Crystals of space group Pmm2, with calculated mean nearest-neighbour distance and Young's modulus

The table below gives mean nearest-neighbour distance and Young's modulus for 7 crystals of space group Pmm2, calculated with PET-OMat-S+D3(BJ) using UPET 0.3.1. Keep in mind that the mean atomic mass is fixed by the formula alone and is not a calculated result.

```
crystal,mean atomic mass (u),mean nearest-neighbour distance (Å),Young's modulus (GPa)
Cd4Te3S,108,2.686,36
YAgTeS,89,2.660,67
W2TeSe3,122,2.567,84
ZnCd3Se4,90,2.554,45
YSc2InN4,44,2.265,294
Ti2BrN2Cl,40,2.176,83
GaB3PN3,22,1.554,139
```

The highest Young's modulus here is that of YSc2InN4, 294 GPa, and the lowest is that of Cd4Te3S, 36 GPa. Across the table, a larger mean nearest-neighbour distance tends to go with a lower Young's modulus. YAgTeS and ZnCd3Se4 are an example where the tendency fails: the mean nearest-neighbour distance of YAgTeS is larger (2.660 Å against 2.554 Å), and still its Young's modulus, 67 GPa, is higher than the 45 GPa found for ZnCd3Se4.